The Poisson's ratio and basal-plane thermal expansion coefficient at 300 K of 6 elemental crystals were calculated with r2SCAN in VASP 6.6.1, and the results are collected in the following table.

```
crystal        Poisson's ratio  basal-plane thermal expansion coefficient at 300 K (×10⁻⁶/K)
Te (P3_121)              0.219                                                          47.5
Rh (R-3m)                0.302                                                           8.2
Rh (P6_3/mmc)            0.284                                                           8.0
Ir (hcp)                 0.319                                                           6.9
Ir (R-3m)                0.289                                                           6.5
Ru (hcp)                 0.241                                                           5.4
```

Neither a rising nor a falling trend of the basal-plane thermal expansion coefficient at 300 K with the Poisson's ratio can be identified in these data. Among these crystals, Ir (hcp) has the highest Poisson's ratio (0.319) and Te the lowest Poisson's ratio (0.219).